Computed Debye temperature, Poisson's ratio and mean nearest-neighbour distance for crystals that contain scandium

For 13 crystals that contain scandium, I ran PBEsol calculations in VASP and collected the Debye temperature, Poisson's ratio and mean nearest-neighbour distance in the table below.

```
crystal	structure	elastic Debye temperature (K)	Poisson's ratio	mean nearest-neighbour distance (Å)
ScZr2B6	R-3m	996	0.126	2.0465
Sc3Al2InN6	Pmm2	794	0.230	2.1262
YScN2	I4_1/amd	720	0.205	2.2727
Sc2AsPO8	I-4m2	644	0.296	1.7130
ScCo2Si2	I4/mmm	587	0.263	2.3524
MgSc4CdO8	F-43m	562	0.315	2.0845
Lu2ScInN4	I-4m2	527	0.219	2.2860
ScZnAlSnN4	Pm	497	0.326	1.9828
ScIr3	Cu3Au type	367	0.298	2.7573
Sc2AlGaS6	R3	360	0.358	2.4054
LiScPd2	P4/mmm	330	0.324	2.7227
ScAg2AsS4	P2/m	270	0.376	2.5991
ScPt	CsCl type	256	0.365	2.8255
```

ScPt has the largest mean nearest-neighbour distance in the table at 2.8255 Å, and Sc2AsPO8 the smallest mean nearest-neighbour distance at 1.7130 Å. There is a tendency for the mean nearest-neighbour distance to be smaller where the Debye temperature is higher. YScN2 and ScZnAlSnN4 go against this: the Debye temperature of YScN2 is higher (720 K against 497 K), yet its mean nearest-neighbour distance is larger (2.2727 Å against 1.9828 Å).